## Calculated lattice parameter c and band gap for crystals of space group Cmc2_1

For 7 crystals of space group Cmc2_1 we calculated the lattice parameter c and band gap with HSE06+D3(BJ) in the unnamed plane-wave code, and the table collects those values. Unlike the other values, the mean atomic mass doesn't come from a calculation. The formula fixes it.

| crystal | mean atomic mass (u) | c (Å) | band gap (eV) |
|---|---|---|---|
| AlGaO3 | 29 | 4.73 | 5.1 |
| GaInO3 | 47 | 5.12 | 3.4 |
| GaInS3 | 56 | 6.11 | 2.9 |
| GaInSeS2 | 66 | 6.16 | 2.4 |
| In2S3 | 65 | 6.31 | 2.3 |
| In2O3 | 56 | 5.35 | 2.3 |
| In2Se3 | 93 | 6.58 | 1.4 |

If you sort by lattice parameter c, you'll see that the mean atomic mass mostly goes up along with it, so a larger lattice parameter c tends to come with a higher mean atomic mass. Against the trend, In2S3 has a larger lattice parameter c than GaInSeS2, 6.31 Å against 6.16 Å, and a mean atomic mass that is lower, 65 u against 66 u.